Using VASP 6.6.1 at the LDA level, we calculated the maximum atomic spin moments of 10 crystals that contain tin. The values are listed below. Structural relaxation was done beforehand, with rVV10. Note the mean atomic mass column: it comes straight from the formula rather than from the calculations.

```json
[
  {"crystal": "Zr2MoSnTe8 (P2/m)", "max. spin moment of an atom (μB)": 0.0, "mean atomic mass (u)": 118.2},
  {"crystal": "TiHgSnTe4 (R3m)", "max. spin moment of an atom (μB)": 0.3, "mean atomic mass (u)": 125.4},
  {"crystal": "TiCdSnTe4 (R3m)", "max. spin moment of an atom (μB)": 0.4, "mean atomic mass (u)": 112.8},
  {"crystal": "Pt2ReSnS8 (Cm)", "max. spin moment of an atom (μB)": 0.4, "mean atomic mass (u)": 79.3},
  {"crystal": "ReSnSe2S2 (Cm)", "max. spin moment of an atom (μB)": 0.6, "mean atomic mass (u)": 87.8},
  {"crystal": "VSnSe4 (P2/m)", "max. spin moment of an atom (μB)": 0.6, "mean atomic mass (u)": 80.9},
  {"crystal": "VSnS4 (P2/m)", "max. spin moment of an atom (μB)": 0.7, "mean atomic mass (u)": 49.6},
  {"crystal": "VSnTe4 (P2/m)", "max. spin moment of an atom (μB)": 0.8, "mean atomic mass (u)": 113.3},
  {"crystal": "TaVSn2TeSeS6 (P3m1)", "max. spin moment of an atom (μB)": 1.1, "mean atomic mass (u)": 72.4},
  {"crystal": "V2Sn2TeSeS6 (P3m1)", "max. spin moment of an atom (μB)": 1.1, "mean atomic mass (u)": 61.5}
]
```

The maximum atomic spin moment does not change in one direction along the series VSnS4 0.7 μB, VSnSe4 0.6 μB, VSnTe4 0.8 μB, even though only one element is replaced down its group. As the maximum atomic spin moment becomes larger, the mean atomic mass mostly becomes lower, with some exceptions. VSnTe4 and Pt2ReSnS8 go against this tendency. The maximum atomic spin moment is larger for VSnTe4 (0.8 μB) than for Pt2ReSnS8 (0.4 μB), whereas the mean atomic mass of VSnTe4, 113.3 u, is higher than that of Pt2ReSnS8, 79.3 u. Another pair that breaks the pattern is TaVSn2TeSeS6 and VSnS4. Although TaVSn2TeSeS6 has the larger maximum atomic spin moment, at 1.1 μB compared with 0.7 μB, its mean atomic mass of 72.4 u is higher than that of VSnS4, which is 49.6 u. The 5 crystals that contain vanadium have a mean maximum atomic spin moment of 0.9 μB, compared with 0.3 μB for the others.